**Density and volume per atom for a set of crystals that contain selenium**

Please find below the density and volume per atom of 20 crystals that contain selenium, which I calculated with MACE-MPA-0+D3(BJ) in MACE 0.3.16. I should add that the mean atomic mass comes from the formula, not from the calculations.

```
crystal             density (g/cm³)  volume per atom (Å³)  mean atomic mass (u)
Bi2Te2Se (R-3m)                7.79                32.072                150.43
Bi4Te3Se3 (R3m)                7.75                31.207                145.56
W2Se3S (Cm)                    8.88                19.842                106.11
PtSeS (P3m1)                   8.30                20.406                102.04
ZrHfSe4 (P2/m)                 6.69                24.231                 97.60
InSe (C2/m)                    6.10                26.378                 96.90
MgCd3Te2Se2 (Pm)               5.11                31.479                 96.83
Mo2TeSe3 (Pmm2)                7.18                21.437                 92.74
In4Se3S (P3m1)                 5.13                29.477                 91.03
TaVSe5 (Pm)                    5.50                27.015                 89.54
W3SeS5 (Cm)                    8.00                18.240                 87.87
GaInSe2 (P3m1)                 5.20                27.333                 85.62
In2SeS (P2_1/m)                5.69                24.869                 85.17
Ga4TeSe3 (Cm)                  5.19                25.719                 80.43
Mg2Cd6TeSe4S3 (Cm)             4.77                27.484                 78.92
Bi2SeO5 (Aem2)                 7.42                16.143                 72.12
Al6Ga2Te3Se5 (Pm)              4.21                26.581                 67.44
Zn4Se3S (Cc)                   5.02                21.953                 66.31
Zn2CdSeS2 (P3m1)               4.81                22.235                 64.38
Ga2SeS (P6_3mc)                4.40                23.629                 62.62
```

Crystals with a higher mean atomic mass tend, on the whole, to have a higher density as well. This does not hold for MgCd3Te2Se2 and Bi2SeO5. The mean atomic mass of MgCd3Te2Se2 is higher, at 96.83 u against 72.12 u, but its density is lower, at 5.11 g/cm³ against 7.42 g/cm³. Although the atoms of MgCd3Te2Se2 are heavier, it is the less dense of the two. Its volume per atom of 31.479 Å³, compared with 16.143 Å³ for Bi2SeO5, more than offsets the extra mass. Another exception is ZrHfSe4, whose mean atomic mass of 97.60 u is higher than that of W3SeS5 (87.87 u), while its density (6.69 g/cm³) is nonetheless lower than the value for W3SeS5 (8.00 g/cm³). Density is the mean atomic mass over the volume per atom. For ZrHfSe4 the mean atomic mass is the larger, but so is the volume per atom, 24.231 Å³ against 18.240 Å³ for W3SeS5, and the volume wins. That is why ZrHfSe4 is the less dense crystal. The density is highest for W2Se3S and lowest for Al6Ga2Te3Se5, at 8.88 g/cm³ and 4.21 g/cm³.

I should add that these calculations say nothing about whether every one of these crystals can be made. Some are known only on paper.